Here are 9 crystals of space group Pm-3m that contain oxygen with their heat capacity at 300 K, Debye temperature and formation energy. These values come from PBEsol calculations run in VASP 6.6.1.

```
crystal  isobaric heat capacity at 300 K (J/(K·mol of atoms))  elastic Debye temperature (K)  formation energy (eV/atom)
Li3AuO                                                   20.9                          342.2                     −1.1904
SrCd3O4                                                  23.2                          384.6                     −1.4887
Ca3PbO                                                   23.6                          354.1                     −1.6434
NbO                                                      20.2                          671.9                     −2.1660
Mg3ZnO4                                                  19.7                          781.1                     −2.4695
Ca3CdO4                                                  21.8                          556.7                     −2.5850
CaMg3O4                                                  20.4                          828.8                     −2.7477
BaSr3O4                                                  23.4                          393.0                     −2.7483
SrCa3O4                                                  22.1                          585.7                     −2.9681
```

There is a general tendency for the heat capacity at 300 K to be lower when the Debye temperature is higher, but it is a tendency, not a strict rule. BaSr3O4 and Li3AuO go against the trend. The Debye temperature is higher for BaSr3O4 (393.0 K versus 342.2 K), but the heat capacity at 300 K of BaSr3O4 (23.4 J/(K·mol of atoms)) is higher than that of Li3AuO (20.9 J/(K·mol of atoms)).